**Computed minimum direct gaps of crystals of space group P4/mmm**

I computed minimum direct gaps for 7 crystals of space group P4/mmm with LDA, using Quantum ESPRESSO. The results are in the table. The structures were relaxed beforehand with PBEsol. The mean atomic mass column comes straight from the formula.

```
crystal,minimum direct gap (eV),mean atomic mass (u)
SrCaF4,6.70,33.95
KLaZr2O6,3.17,45.64
MgZrAl2O6,2.66,26.55
CaZrAl2O6,2.42,28.13
SrZrAl2O6,2.31,32.88
BaCaTi2O6,2.03,36.91
K2TaNbO6,1.94,44.80
```

In this table the mean atomic mass does not follow the minimum direct gap in any clear way. In the series MgZrAl2O6 2.66 eV, CaZrAl2O6 2.42 eV, SrZrAl2O6 2.31 eV, one element steps down its group, and the minimum direct gap falls at each step.